The table lists the minimum direct gaps of 11 crystals of space group P-4m2, calculated with HSE06@PBE in GPAW 26.7.0. All structures were first relaxed using PBE. The mean atomic mass needs no calculation beyond the formula itself.

```
crystal      mean atomic mass (u)  minimum direct gap (eV)
Si3GeO8                        24                    6.575
Al2SbAs                        63                    1.268
Ga3AlAs4                       67                    1.227
Zr2HfGeO8                      47                    2.265
CaZnO2                         34                    3.542
Cs2Ge2I3Cl3                    90                    1.402
MgZnSe2                        62                    2.652
GeSiC2                         31                    2.659
Zr3HfO8                        48                    6.142
SnC3                           39                    1.472
NbAlO4                         31                    4.235
```

Crystals with a larger minimum direct gap mostly have a lower mean atomic mass. Compare Zr3HfO8 with GeSiC2: the minimum direct gap is 6.142 eV and 2.659 eV respectively, so Zr3HfO8 has the larger minimum direct gap, yet its mean atomic mass is higher (48 u against 31 u). MgZnSe2 and SnC3 are a further exception. MgZnSe2 has the larger minimum direct gap (2.652 eV against 1.472 eV), yet its mean atomic mass of 62 u is higher than that of SnC3, which is 39 u. A similar minimum direct gap need not mean a similar mean atomic mass: MgZnSe2 and GeSiC2 have minimum direct gaps of 2.652 eV and 2.659 eV but mean atomic masses of 62 u and 31 u.